### Values of Debye temperature, volume per atom, density and Young's modulus calculated for crystals that contain tungsten

Calculated values of Debye temperature, volume per atom, density and Young's modulus for 11 crystals that contain tungsten are collected in the table. All calculations used LDA and were run in Quantum ESPRESSO.

<table>
<tr><th>crystal</th><th>structure</th><th>elastic Debye temperature (K)</th><th>volume per atom (Å³)</th><th>density (g/cm³)</th><th>Young's modulus (GPa)</th></tr>
<tr><td>Ta2PtW</td><td>P4/mmm</td><td>285</td><td>16.087</td><td>19.12</td><td>239.47</td></tr>
<tr><td>RuWSi</td><td>half-Heusler</td><td>376</td><td>15.749</td><td>11.00</td><td>235.18</td></tr>
<tr><td>PtWMo2</td><td>P4/mmm</td><td>394</td><td>14.936</td><td>15.87</td><td>354.16</td></tr>
<tr><td>Ti2PtW</td><td>P4/mmm</td><td>355</td><td>14.822</td><td>13.29</td><td>240.38</td></tr>
<tr><td>WO3</td><td>P6/mmm</td><td>577</td><td>14.816</td><td>6.50</td><td>297.50</td></tr>
<tr><td>WP</td><td>WC type</td><td>483</td><td>14.043</td><td>12.70</td><td>396.50</td></tr>
<tr><td>WO3</td><td>P4/nmm</td><td>537</td><td>13.638</td><td>7.06</td><td>270.76</td></tr>
<tr><td>WO3</td><td>ReO3 type</td><td>606</td><td>13.568</td><td>7.09</td><td>345.44</td></tr>
<tr><td>WN</td><td>WC type</td><td>528</td><td>9.919</td><td>16.56</td><td>502.86</td></tr>
<tr><td>WMoN2</td><td>Pmm2</td><td>578</td><td>9.833</td><td>13.00</td><td>470.46</td></tr>
<tr><td>CrWMo2N4</td><td>P-3m1</td><td>742</td><td>9.252</td><td>10.85</td><td>602.00</td></tr>
</table>

No crystal in the table exceeds CrWMo2N4 in Debye temperature, at 742 K, and none falls below Ta2PtW, at 285 K. The Debye temperature broadly decreases as the volume per atom increases across the table. One departure from this trend concerns WO3 (P6/mmm) and WN. Although the volume per atom of WO3 (P6/mmm) is larger (14.816 Å³ versus 9.919 Å³), its Debye temperature is higher (577 K versus 528 K). Although the volume per atom is almost equal for the two crystals (14.936 Å³ for PtWMo2, 14.816 Å³ for WO3 (P6/mmm)), they differ clearly in Debye temperature (394 K against 577 K).